Results for crystals that contain oxygen: band gap and effective electron mass

Calculations with AM05 in SIESTA were carried out for 10 crystals that contain oxygen. The table gives the resulting band gap and effective electron mass. The atomic positions and cell parameters were fixed at the result of a preceding relaxation with PBEsol. Unlike the other columns, the mean atomic mass is derived from the formula alone and was not calculated.

```
crystal      structure  band gap (eV)  mean atomic mass (u)  electron mass (mₑ)
TiMnO3             R-3            1.2                 30.16               2.289
ScInCu2O4         C2/m            1.2                 43.86               0.478
Mg2ZrTiO6        Fm-3m            1.2                 28.37               0.282
SiGeSn2O8          I-4            1.4                 38.84               0.198
BaSrHfTiO6      P4/mmm            1.8                 54.73               0.650
Ba3HfTi2O9        Amm2            2.1                 55.35               0.658
BaAlGaH2O3       P-62c            2.7                 35.51               1.135
BaAlGaCl2O3      P-62c            3.2                 44.12               0.362
SrZrO3            Imma            3.5                 45.37               0.608
SrHfO3            Imma            4.0                 62.82               0.557
```

A larger band gap mostly goes together with a higher mean atomic mass in this table. Not every pair follows the trend, however. BaAlGaH2O3 has a larger band gap than ScInCu2O4, with 2.7 eV compared with 1.2 eV, but its mean atomic mass of 35.51 u is lower than the 43.86 u of ScInCu2O4. For the 3 crystals that contain strontium, the band gap averages 3.1 eV. The corresponding figure for the other crystals is 1.9 eV.